### Table of mean nearest-neighbour distance and density for crystals of four elements

For 9 crystals of four elements, the table gives the mean nearest-neighbour distance and density as calculated in Quantum ESPRESSO at the LDA level. The mean atomic mass is not a calculated result. It follows directly from the formula.

<table>
<tr><th>crystal</th><th>structure</th><th>mean nearest-neighbour distance (Å)</th><th>mean atomic mass (u)</th><th>density (g/cm³)</th></tr>
<tr><td>AgAu3PtIr</td><td>P4mm</td><td>2.7367</td><td>181</td><td>19.2</td></tr>
<tr><td>AlCuAgPt</td><td>P4/mmm</td><td>2.6236</td><td>98</td><td>11.8</td></tr>
<tr><td>CdSn3Se2S2</td><td>R-3m</td><td>2.8312</td><td>86</td><td>6.2</td></tr>
<tr><td>Zn3CdTe2S2</td><td>P3m1</td><td>2.4278</td><td>78</td><td>5.4</td></tr>
<tr><td>La4MgP4O</td><td>P-43m</td><td>2.3843</td><td>72</td><td>5.1</td></tr>
<tr><td>Zr4Al2CN</td><td>P-3m1</td><td>2.4266</td><td>56</td><td>5.7</td></tr>
<tr><td>TaNbIn2O8</td><td>I-4m2</td><td>1.9848</td><td>53</td><td>7.4</td></tr>
<tr><td>AlGa4InN6</td><td>Cm</td><td>1.9261</td><td>42</td><td>6.0</td></tr>
<tr><td>Ti2Nb2VN5</td><td>R3m</td><td>2.0896</td><td>40</td><td>7.1</td></tr>
</table>

There is a tendency for the mean nearest-neighbour distance to be larger when the mean atomic mass is higher. AgAu3PtIr and CdSn3Se2S2 run counter to this tendency. The mean atomic mass of AgAu3PtIr (181 u) exceeds that of CdSn3Se2S2 (86 u), whereas the mean nearest-neighbour distance of AgAu3PtIr (2.7367 Å) is smaller than that of CdSn3Se2S2 (2.8312 Å). CdSn3Se2S2 has the largest mean nearest-neighbour distance in the table, 2.8312 Å, and AlGa4InN6 has the smallest mean nearest-neighbour distance, 1.9261 Å.